Using r2SCAN in the unnamed plane-wave code, mean nearest-neighbour distance, product of resistivity and mean free path and formation energy were calculated for 9 crystals that contain copper, and the table gives the results. The mean atomic mass is not a result of the calculations but follows directly from the formula.

```
crystal,mean nearest-neighbour distance (Å),resistivity × mean free path (×10⁻¹⁶ Ω m²),formation energy (eV/atom),mean atomic mass (u)
CuIrMo2 (Pmm2),2.685,8.98,-0.0539,111.92
In3Ni2Cu (Cmmm),2.615,11.93,-0.1812,87.57
Cu4AgSn (F-43m),2.605,9.40,0.0503,80.13
Cu2Rh (CdI2 type),2.542,7.04,0.0406,76.67
Ti3Cu2W (P4/mmm),2.668,8.71,-0.0398,75.76
MgCuSn (half-Heusler),2.675,10.77,-0.1886,68.85
AlCu2Ru (Heusler),2.542,9.77,-0.0381,63.79
Al4CuPt (I422),2.561,9.77,-0.4594,61.09
Al2CuRh (Heusler),2.576,8.20,-0.6728,55.10
```

The product of resistivity and mean free path is largest for In3Ni2Cu (11.93 ×10⁻¹⁶ Ω m²) and smallest for Cu2Rh (7.04 ×10⁻¹⁶ Ω m²). Across the table, the product of resistivity and mean free path and the mean nearest-neighbour distance vary without a clear connection.